# Table of change in volume per atom and distance to the site's neighbours for point defects in crystals that contain niobium

The change in volume per atom and distance to the site's neighbours shown here for 14 point defects in crystals that contain niobium come from PET-OMat-S calculations run in UPET.

| crystal | crystal structure | defect | change in volume (%) | mean distance to neighbours (Å) |
|---|---|---|---|---|
| TiNbB4 | P6/mmm | P-doped, cell of 24 atoms | 3.7 | 1.91 |
| NbSi3C4 | P3m1 | 6.25% N | −0.8 | 1.95 |
| NbSiC2 | P3m1 | V-doped, cell of 36 atoms | −1.4 | 1.96 |
| NbB2 | P6/mmm | 12.5% Al | 10.0 | 2.03 |
| Nb2Cr2CN | P4mm | Ti-doped, cell of 24 atoms | 1.6 | 2.08 |
| Ta3Nb3C2N4 | Pm | 25% O | 0.1 | 2.19 |
| Nb4CN | P2_1/m | 12.5% Hf | 1.6 | 2.25 |
| TaNbVN3 | P-6 | 16.7% S | 8.4 | 2.36 |
| Nb3B4 | Immm | 16.7% Cr, −2% biaxial strain in the (001) plane | −1.5 | 2.41 |
| Ti5NbC3N3 | Cm | 11.1% Se | 4.5 | 2.43 |
| TaNbP2 | Cm | Si-doped, cell of 36 atoms | 0.3 | 2.58 |
| NbAs2 | C2/m | 8.33% Si | −0.5 | 2.65 |
| NbSi2 | P6_422 | Hf-doped, cell of 27 atoms | 1.0 | 2.76 |
| Nb3Sn | Pm-3n | Ge-doped, cell of 32 atoms | −1.1 | 2.90 |

With 2.90 Å, Ge-doped Nb3Sn has the largest distance to the site's neighbours listed, while P-doped TiNbB4 has the smallest at 1.91 Å. For this set of crystals, change in volume per atom and distance to the site's neighbours vary without any clear connection. Distance to the site's neighbours averages 2.14 Å among the 6 crystals that contain carbon and 2.45 Å among the others.